The table lists the density and mean nearest-neighbour distance of 16 crystals that contain tellurium, calculated with PBEsol in VASP. The mean atomic mass is not a calculated result but follows from the formula.

```
crystal       structure  mean atomic mass (u)  density (g/cm³)  mean nearest-neighbour distance (Å)
Pb5Te4Se         I4/mmm                   163            8.318                               3.1472
HgCdTe2              Cm                   142            6.850                               2.8142
Pb4TeSeS2            Pm                   137            7.895                               2.8785
Ag2SnPbTe4          I-4                   132            6.140                               2.8024
AgSbTe2          P4/mmm                   121            7.439                               2.9842
ZnCdSn6Te8       I4/mmm                   119            6.721                               3.0221
HfPtTe2S2            Cm                   115            8.132                               2.5047
ZnIn2Te4          I-42m                   115            5.794                               2.6978
Te2Se                C2                   111            6.393                               2.7104
ZnGeTe2          I4/mcm                    98            6.578                               2.8433
ZnTe           P6_3/mmc                    96            5.696                               2.5863
Ca2Zr2Te3Se3       Amm2                    88            4.852                               2.7903
Li3TlTe3          Pm-3m                    87            4.845                               2.9644
Hf2Sn2TeS7           Cm                    79            5.494                               2.5515
W2TeS6O3           Cmmm                    61            4.537                               2.1302
Fe2TeS3              Pm                    56            6.210                               2.2500
```

In most pairs of crystals, the one with the larger mean nearest-neighbour distance also has the higher mean atomic mass. The trend fails for Li3TlTe3 against HfPtTe2S2. With the larger mean nearest-neighbour distance (2.9644 Å against 2.5047 Å), Li3TlTe3 has the lower mean atomic mass (87 u against 115 u). Of all entries, Pb5Te4Se has the largest mean nearest-neighbour distance, at 3.1472 Å, while W2TeS6O3 has the smallest, at 2.1302 Å.

Whether every crystal here can be made is not shown by such calculations, and some exist only on paper.